### Table of longitudinal speed of sound, formation energy and estimated Vickers hardness for crystals of space group P-43m

Each row of the table corresponds to one of 17 crystals of space group P-43m and gives its longitudinal speed of sound, formation energy and estimated Vickers hardness. The values were calculated with PET-OMat-S using UPET 0.3.1.

```
crystal   longitudinal speed of sound (km/s)  formation energy (eV/atom)  estimated Vickers hardness (GPa)
GaAl3N4                                 9.38                       −1.21                                18
Al4P3N                                  8.26                       −0.66                                 8
Al4AsP3                                 7.22                       −0.59                                 7
Al4As3P                                 6.16                       −0.51                                 6
In4AsP3                                 4.45                       −0.23                                 5
GaB3P4                                  8.72                       −0.21                                15
In4SbAs3                                3.77                       −0.19                                 3
Ga4Sb3As                                4.07                       −0.17                                 5
AlGa3Sb4                                4.18                       −0.14                                 5
Si7Ge                                   7.77                        0.01                                 9
Si7Sn                                   7.01                        0.08                                 8
Si3SnC4                                 9.26                        0.08                                23
Si5C3                                  10.57                        0.14                                19
Si3C5                                  12.45                        0.15                                31
Si7C                                    8.75                        0.16                                10
SiSn3C4                                 6.73                        0.56                                15
GeC7                                   12.39                        0.69                                43
```

Looking at the longitudinal speed of sound and the estimated Vickers hardness side by side, the two tend to increase together: a higher longitudinal speed of sound mostly comes with a higher estimated Vickers hardness. One departure from this trend is Al4P3N: its longitudinal speed of sound of 8.26 km/s is higher than that of SiSn3C4 (6.73 km/s), yet its estimated Vickers hardness, 8 GPa, is lower than the 15 GPa of SiSn3C4.